**Minimum optical phonon frequency and lattice parameter c for crystals of space group P6_3mc**

Below are 13 crystals of space group P6_3mc with their minimum optical phonon frequency and lattice parameter c. All values are calculated: r2SCAN, run in GPAW.

```
crystal  min. optical phonon at Γ (cm⁻¹)  c (Å)
GeC                               122.95  10.59
Ge3C                               56.40  12.16
SiGe                               56.07  12.88
SiGe3                              55.44  13.02
ZnHgS2                             26.38  13.29
Zn2TeS                             36.57  13.30
HgS                                20.88  13.73
ZnCdSe2                            31.11  13.75
Cd2SeS                             26.82  13.85
Hg2SeS                             14.45  14.06
Hg2TeS                             12.92  14.53
SiSn3                              31.06  14.58
HgTe                               20.41  15.22
```

The lattice parameter c and the minimum optical phonon frequency tend to move in opposite directions here. ZnCdSe2 and ZnHgS2 go against this. ZnCdSe2 has the larger lattice parameter c (13.75 Å against 13.29 Å), yet its minimum optical phonon frequency is higher: 31.11 cm⁻¹ against 26.38 cm⁻¹.

A further case is SiSn3 and HgS. SiSn3 has a larger lattice parameter c than HgS (14.58 Å vs. 13.73 Å), while its minimum optical phonon frequency is higher (31.06 cm⁻¹ vs. 20.88 cm⁻¹). Of all entries, GeC has the highest minimum optical phonon frequency (122.95 cm⁻¹) and Hg2TeS the lowest (12.92 cm⁻¹). Crystals that contain germanium (4 of them) show a mean minimum optical phonon frequency of 72.72 cm⁻¹. The others show 24.51 cm⁻¹.